Formation energy and density of states near the Fermi level in a set of crystals that contain silicon

Here I have collected formation energy and density of states near the Fermi level for 11 crystals that contain silicon. All values were calculated with PBEsol, using VASP.

```json
[
  {"crystal": "HfPtSi4", "structure": "Amm2", "formation energy (eV/atom)": -0.318, "DOS within 0.2 eV of the Fermi level (states/eV per atom)": 0.472},
  {"crystal": "Ir4SiGe3", "structure": "Cm", "formation energy (eV/atom)": -0.344, "DOS within 0.2 eV of the Fermi level (states/eV per atom)": 0.286},
  {"crystal": "TiW2Si3Ge3", "structure": "Cm", "formation energy (eV/atom)": -0.309, "DOS within 0.2 eV of the Fermi level (states/eV per atom)": 0.310},
  {"crystal": "ZnSiP2", "structure": "P3m1", "formation energy (eV/atom)": -0.178, "DOS within 0.2 eV of the Fermi level (states/eV per atom)": 0.232},
  {"crystal": "Ti2Ni3PdSi2", "structure": "Pmm2", "formation energy (eV/atom)": -0.665, "DOS within 0.2 eV of the Fermi level (states/eV per atom)": 0.547},
  {"crystal": "NbMnSi2Pb2", "structure": "C2/m", "formation energy (eV/atom)": 0.241, "DOS within 0.2 eV of the Fermi level (states/eV per atom)": 0.615},
  {"crystal": "NiPd3Si2Ge2", "structure": "Pm", "formation energy (eV/atom)": -0.528, "DOS within 0.2 eV of the Fermi level (states/eV per atom)": 0.267},
  {"crystal": "Co2Pt2SiSn3", "structure": "Pm", "formation energy (eV/atom)": -0.379, "DOS within 0.2 eV of the Fermi level (states/eV per atom)": 0.522},
  {"crystal": "Ti2Si3Ge", "structure": "C2", "formation energy (eV/atom)": -0.615, "DOS within 0.2 eV of the Fermi level (states/eV per atom)": 0.365},
  {"crystal": "CoNi5Si2Ge", "structure": "Amm2", "formation energy (eV/atom)": -0.489, "DOS within 0.2 eV of the Fermi level (states/eV per atom)": 0.529},
  {"crystal": "MgIr2Si", "structure": "Heusler", "formation energy (eV/atom)": -0.560, "DOS within 0.2 eV of the Fermi level (states/eV per atom)": 0.391}
]
```

NbMnSi2Pb2 has the highest density of states near the Fermi level here, at 0.615 states/eV per atom, and ZnSiP2 the lowest, at 0.232 states/eV per atom. Knowing the density of states near the Fermi level of a crystal here says little about its formation energy.